**Calculated band gaps of crystals that contain magnesium**

We report the band gaps of 7 crystals that contain magnesium. The values were obtained from LDA calculations in GPAW with local orbitals. The calculations used structures that had previously been relaxed with rev-vdW-DF2. The mean atomic mass in the table is not a result of the calculations. It follows directly from the chemical formula.

| crystal | structure | band gap (eV) | mean atomic mass (u) |
|---|---|---|---|
| MgPbSeS | Pm | 0.00 | 85.63 |
| MgGeTeSe | P-6m2 | 0.55 | 75.88 |
| MgZnBr4 | P2/m | 3.09 | 68.22 |
| MgCdGe2O4 | P4mm | 0.54 | 43.25 |
| MgGeO2 | Pnma | 1.18 | 32.23 |
| MgCl2 | CdI2 type | 5.08 | 31.74 |
| MgCuO2 | P4mm | 0.00 | 29.96 |

In this table, the band gap and the mean atomic mass show no clear relation. MgGeTeSe and MgCdGe2O4 have nearly the same band gap, 0.55 eV and 0.54 eV, but their mean atomic mass differs clearly, 75.88 u against 43.25 u. For the 3 crystals that contain oxygen, the mean band gap is 0.57 eV. The remaining crystals average 2.18 eV.